## Electron affinity, ionisation energy and minimum direct gap of films that contain nitrogen from calculation

Below are 6 films that contain nitrogen. Their electron affinity, ionisation energy and minimum direct gap come from PBEsol+D3 calculations carried out in SIESTA. The geometries come from an earlier relaxation with PBE.

```
crystal	crystal structure	film	electron affinity (eV)	ionisation energy (eV)	minimum direct gap (eV)
Sn3N4(0001)	P6_3/m	3.5 Å	4.817	6.022	1.3
AlGa5N6(10-10)	P31m	14.4 Å	3.892	5.880	2.0
Si3N4(0001)	P6_3/m	4.4 Å	4.733	5.852	1.2
InN(11-20)	wurtzite	10.7 Å	4.914	5.307	0.5
InAlN2(11-20)	P3m1	10.0 Å	4.224	5.258	1.0
AlN(110)	zinc blende	4.7 Å	3.656	5.225	1.9
```

Of all entries, AlGa5N6(10-10) has the largest minimum direct gap (2.0 eV) and InN(11-20) has the smallest (0.5 eV). Crystals with a larger electron affinity mostly have a smaller minimum direct gap. Sn3N4(0001) and InAlN2(11-20) go against this tendency: Sn3N4(0001) has the larger electron affinity (4.817 eV against 4.224 eV), yet its minimum direct gap, 1.3 eV, is larger than that of InAlN2(11-20), 1.0 eV.